**Comparing formation energy and volume per atom across crystals of space group P4/mmm**

The table gives calculated formation energy and volume per atom for 7 crystals of space group P4/mmm. The calculations were done in VASP at the PBEsol level. The mean atomic mass in the table is not a calculated result, since it follows directly from the formula.

```json
[
  {"crystal": "Sr2ZrNbO6", "formation energy (eV/atom)": -3.1479, "mean atomic mass (u)": 46, "volume per atom (Å³)": 13.5},
  {"crystal": "NaLaTa2O6", "formation energy (eV/atom)": -2.8517, "mean atomic mass (u)": 62, "volume per atom (Å³)": 12.8},
  {"crystal": "KScNb2O6", "formation energy (eV/atom)": -2.4693, "mean atomic mass (u)": 37, "volume per atom (Å³)": 12.7},
  {"crystal": "Ti2AlBiO6", "formation energy (eV/atom)": -2.1751, "mean atomic mass (u)": 43, "volume per atom (Å³)": 11.7},
  {"crystal": "YIn7N8", "formation energy (eV/atom)": -0.1135, "mean atomic mass (u)": 63, "volume per atom (Å³)": 12.8},
  {"crystal": "GaCuTe2", "formation energy (eV/atom)": -0.0738, "mean atomic mass (u)": 97, "volume per atom (Å³)": 21.9},
  {"crystal": "ZnAlW2", "formation energy (eV/atom)": 0.2162, "mean atomic mass (u)": 115, "volume per atom (Å³)": 14.9}
]
```

Looking at the volume per atom, the two ends are GaCuTe2 (21.9 Å³) and Ti2AlBiO6 (11.7 Å³). Crystals with a higher mean atomic mass mostly also have a larger volume per atom.

This does not hold for YIn7N8 and Sr2ZrNbO6, though: the mean atomic mass of YIn7N8 is higher (63 u compared with 46 u), yet its volume per atom is smaller than that of Sr2ZrNbO6 (12.8 Å³ compared with 13.5 Å³). On average, the volume per atom is 12.7 Å³ for the 4 crystals that contain oxygen and 16.5 Å³ for the rest.